For 6 crystals of space group P-43m that contain phosphorus, the mean nearest-neighbour distance, minimum optical phonon frequency and maximum zone-centre phonon frequency without LO shift shown below come from calculations with SevenNet-0, run in SevenNet 0.13.0.

| crystal | mean nearest-neighbour distance (Å) | min. optical phonon at Γ (cm⁻¹) | max. phonon at Γ, no LO shift (cm⁻¹) |
|---|---|---|---|
| Y3ZnTlP4 | 2.6437 | 46.37 | 291.74 |
| Na4Zn4AsP3 | 2.6834 | -66.75 | 287.34 |
| GaIn3P4 | 2.4780 | 71.82 | 310.30 |
| Al4AsP3 | 2.3964 | 128.80 | 383.09 |
| Zn4Cu4AsP3 | 2.4679 | -26.84 | 271.89 |
| Y4ZnP4O | 2.2834 | 79.63 | 475.09 |

Looking at mean nearest-neighbour distance alone, Na4Zn4AsP3 leads with 2.6834 Å, and Y4ZnP4O trails with 2.2834 Å. As a rule, the mean nearest-neighbour distance falls as the minimum optical phonon frequency rises in this table. Not every pair fits. With a minimum optical phonon frequency of 46.37 cm⁻¹, Y3ZnTlP4 is ahead of Zn4Cu4AsP3 at -26.84 cm⁻¹, but its mean nearest-neighbour distance of 2.6437 Å is larger than the 2.4679 Å of Zn4Cu4AsP3. Among the phonon frequencies listed, negative values mark imaginary frequencies, and those indicate that the structure is not stable in its present form.